### Computed density and mean nearest-neighbour distance for a set of crystals that contain iron

We start with 13 crystals that contain iron. Their density and mean nearest-neighbour distance were calculated with rVV10 in the unnamed plane-wave code, and the table shows the results. Unlike the other columns, the mean atomic mass needs no calculation of this kind, since it is fixed by the formula.

| crystal | mean atomic mass (u) | density (g/cm³) | mean nearest-neighbour distance (Å) |
|---|---|---|---|
| TiFeTe4 (P2/m) | 102.35 | 6.4 | 2.6855 |
| FePTe3 (C2/m) | 93.92 | 6.1 | 2.5165 |
| FeTe (P4/nmm) | 91.72 | 6.8 | 2.5971 |
| TaFePb2O6 (Pmm2) | 74.72 | 9.3 | 2.0865 |
| FeSe (Cmme) | 67.41 | 5.8 | 2.3775 |
| FeBrCl (P-3m1) | 57.07 | 4.1 | 2.5415 |
| Fe2P2Se3S3 (Cm) | 50.67 | 4.0 | 2.2095 |
| FeCl2 (CdI2 type) | 42.25 | 3.3 | 2.4822 |
| ZnFeO2 (P4mm) | 38.31 | 5.8 | 1.9902 |
| FeClO (P2/c) | 35.76 | 3.7 | 2.0642 |
| FeNiH4O4 (P2/m) | 18.26 | 3.7 | 1.2057 |
| MnFeH4O4 (P2/m) | 17.88 | 3.4 | 1.2180 |
| FeC5O5 (C2/c) | 17.81 | 2.0 | 1.2133 |

If you sort the table by mean atomic mass, you will find that a higher mean atomic mass generally means a larger mean nearest-neighbour distance. One exception is worth pointing out: TaFePb2O6 has a higher mean atomic mass than FeCl2 (74.72 u against 42.25 u), but its mean nearest-neighbour distance is smaller, 2.0865 Å compared with 2.4822 Å. TiFeTe4 stands out with the largest mean nearest-neighbour distance in the table (2.6855 Å), while the smallest mean nearest-neighbour distance belongs to FeNiH4O4 (1.2057 Å). Whether all of these crystals can be made is not something these calculations can answer. Some of them exist only on paper.